## Surface energy, band gap and electron affinity computed for films with (110) faces that contain selenium

We collect here the surface energy, band gap and electron affinity of 18 films with (110) faces that contain selenium. Each value was computed with PBEsol using VASP 6.6.1.

\begin{tabular}{lrrrrr}
\hline
crystal & crystal structure & film & surface energy (J/m²) & band gap (eV) & electron affinity (eV) \\
\hline
GaAgSe2(110) & I-42d & 4.2 Å & 0.298 & 2.2 & 3.79 \\
MgZnSe2(110) & I-42d & 4.1 Å & 0.384 & 2.7 & 3.39 \\
KNaSe(110) & half-Heusler & 10.3 Å & 0.223 & 1.9 & 1.94 \\
CdSe(110) & zinc blende & 12.9 Å & 0.337 & 1.1 & 4.55 \\
BeSe(110) & zinc blende & 10.9 Å & 0.622 & 2.2 & 3.72 \\
Cd2SeS(110) & P4/mmm & 5.5 Å & 0.267 & 0.7 & 4.63 \\
HfTiSe4(110) & I4\_1/amd & 12.5 Å & 0.229 & 0.8 & 5.15 \\
Cd3TeSe2(110) & Cmc2\_1 & 13.0 Å & 0.258 & 1.2 & 4.36 \\
GaInTl2Se4(110) & P2/m & 6.8 Å & 0.193 & 1.2 & 4.23 \\
GaCuSe2(110) & I-42d & 11.9 Å & 0.423 & 0.9 & 4.25 \\
HgSe(110) & zinc blende & 6.6 Å & 0.227 & 0.7 & 4.61 \\
GeSe2(110) & I-42d & 10.2 Å & 0.512 & 1.4 & 4.69 \\
Pb5Te2Se3(110) & C2/m & 8.3 Å & 0.417 & 0.9 & 3.81 \\
PbSe(110) & rock salt & 13.1 Å & 0.401 & 0.7 & 3.97 \\
SnSeS(110) & Imma & 10.6 Å & 0.337 & 0.5 & 5.30 \\
Pb4TeSe2S(110) & P4mm & 12.3 Å & 0.187 & 0.7 & 3.74 \\
SrSe(110) & rock salt & 11.0 Å & 0.803 & 1.6 & 2.40 \\
MgSe(110) & zinc blende & 4.2 Å & 0.436 & 3.1 & 3.37 \\
\hline
\end{tabular}

In most cases, a larger band gap goes with a smaller electron affinity. One exception concerns GeSe2(110) and Pb4TeSe2S(110). Of the two, GeSe2(110) has the larger band gap, at 1.4 eV compared with 0.7 eV. Its electron affinity of 4.69 eV is nevertheless larger than the 3.74 eV found for Pb4TeSe2S(110). Crystals that contain sulfur number 3 in this table. Their mean band gap is 0.6 eV, compared with 1.5 eV for the others. The band gap ranges from 0.5 eV for SnSeS(110) to 3.1 eV for MgSe(110).